Table of volumes per atom for crystals with the cubic perovskite structure

The table below gives the volumes per atom of 14 crystals with the cubic perovskite structure, calculated with PBE+D3(BJ) in VASP 6.6.1. The mean atomic mass in the table is not a calculated result. It follows directly from the chemical formula.

```
crystal  mean atomic mass (u)  volume per atom (Å³)
CaLiF3                     21                  10.3
SrTiO3                     37                  12.0
PbTiO3                     61                  12.2
KMgF3                      24                  12.9
KTaO3                      54                  12.9
BaTiO3                     47                  13.1
SrNbO3                     46                  13.2
HfPbO3                     87                  14.1
TaCuF3                     60                  14.6
BaZrO3                     55                  14.9
CsPbCl3                    89                  36.5
CsSnBr3                    98                  39.4
CsPbBr3                   116                  41.7
CsSnI3                    126                  47.3
```

The largest volume per atom in the table belongs to CsSnI3, at 47.3 Å³, and the smallest to CaLiF3, at 10.3 Å³. As a rule, the crystals with a higher mean atomic mass also have a larger volume per atom, though the rule is not strict.

A counterexample is PbTiO3, which has a higher mean atomic mass than SrNbO3 (61 u against 46 u) and still a volume per atom that is smaller (12.2 Å³ against 13.2 Å³). HfPbO3 and BaZrO3 form another exception. HfPbO3 has the higher mean atomic mass (87 u against 55 u), yet its volume per atom is smaller, with 14.1 Å³ compared with 14.9 Å³ for BaZrO3. Among the crystals that contain caesium, of which there are 4, the volume per atom averages 41.2 Å³. The rest of the table averages 13.0 Å³.